A table of electron affinity and band gap for films that contain chlorine

I calculated the electron affinity and band gap of 12 films that contain chlorine with PBEsol. The program used was GPAW. The results are collected in the table.

| crystal | crystal structure | film | electron affinity (eV) | band gap (eV) |
|---|---|---|---|---|
| Rb2TiCl6(111) | Fm-3m | 17.1 Å | 4.462 | 2.17 |
| Ca3Mg2Cl10(001) | – | 10 Å, Mg at the surface | 2.540 | 4.95 |
| Sr4H7Cl(001) | – | 14 Å, Cl at the surface | 2.471 | 3.09 |
| ZnCl2(110) | I-42d | 9.7 Å | 3.931 | 3.71 |
| Rb2LiRhCl6(10-10) | P-3m1 | 11.9 Å | 3.520 | 1.68 |
| Mg3H2Cl4(100) | I4/mmm | 3.6 Å | 3.107 | 4.27 |
| LiCl(001) | rock salt | 10.1 Å | 1.165 | 5.89 |
| NaCl(001) | rock salt | 14.0 Å | 1.657 | 5.04 |
| CsTlCl2(001) | – | 14 Å, Tl at the surface | 2.785 | 3.38 |
| PbCl2(110) | fluorite | 4.9 Å | 3.261 | 3.56 |
| KCl(110) | rock salt | 11.0 Å | 1.373 | 4.43 |
| Cd2PCl(11-20) | R3m | 6.5 Å | 4.004 | 1.49 |

The columns for electron affinity and band gap show a trend. The band gap mostly decreases as the electron affinity increases. The trend does not hold for ZnCl2(110) and Sr4H7Cl(001). ZnCl2(110) has an electron affinity of 3.931 eV, while Sr4H7Cl(001) has 2.471 eV. However, ZnCl2(110) has a band gap of 3.71 eV, which is larger than the 3.09 eV of Sr4H7Cl(001). A similar electron affinity does not mean a similar band gap. ZnCl2(110) and Cd2PCl(11-20) show this with an electron affinity of 3.931 eV and 4.004 eV, but a band gap of 3.71 eV and 1.49 eV. The largest band gap in the table belongs to LiCl(001) (5.89 eV). The smallest band gap belongs to Cd2PCl(11-20) (1.49 eV).